For 14 point defects in crystals that contain silicon, density of states near the Fermi level, change in volume per atom and distance to the site's neighbours were calculated with r2SCAN in VASP 6.6.1, and the table gives the results.

| crystal | crystal structure | defect | DOS within 0.4 eV of the Fermi level (states/eV per atom) | change in volume (%) | mean distance to neighbours (Å) |
|---|---|---|---|---|---|
| Si4Ge3C | R3m | 6.25% In | 0.11 | 1.91 | 2.5135 |
| TiSi2 | Fddd | 8.33% V | 0.32 | -1.00 | 2.6353 |
| TiTaSi4 | Amm2 | 25% Ge | 0.40 | 3.15 | 2.6250 |
| Pt4Si3Ge | P2_1/m | 12.5% Ag | 0.28 | 1.64 | 2.7629 |
| MoSiAs | P4/nmm | Ge-doped, cell of 24 atoms | 0.50 | 0.66 | 2.5720 |
| YTaSi2 | Pmc2_1 | 25% Hf | 0.33 | 1.72 | 2.8285 |
| NiIrSi2 | Pmn2_1 | 12.5% Cu | 0.20 | -0.78 | 2.5536 |
| CoSi2 | fluorite | Zn-doped, cell of 24 atoms | 0.23 | 2.37 | 2.4463 |
| WSi2 | I4/mmm | 10% Fe | 0.30 | 0.80 | 2.6216 |
| W4Si5Ge3 | Amm2 | As-doped, cell of 36 atoms | 0.16 | 0.69 | 2.6800 |
| TaWMo2Si8 | Pmmm | 6.25% In | 0.24 | 2.92 | 2.7286 |
| Ir3Si | I4/mcm | 12.5% Ge | 0.55 | 0.51 | 2.5608 |
| Ti2NbVSi8 | Pmm2 | 12.5% Ge | 0.40 | 1.68 | 2.6332 |
| Pd2Si | antifluorite | Ga-doped, cell of 24 atoms | 0.43 | 0.65 | 2.5241 |

Density of states near the Fermi level and change in volume per atom show no clear relation in this table. Split by whether they contain germanium, the crystals give mean densities of states near the Fermi level of 0.18 states/eV per atom for the 3 that do and 0.35 states/eV per atom for the others.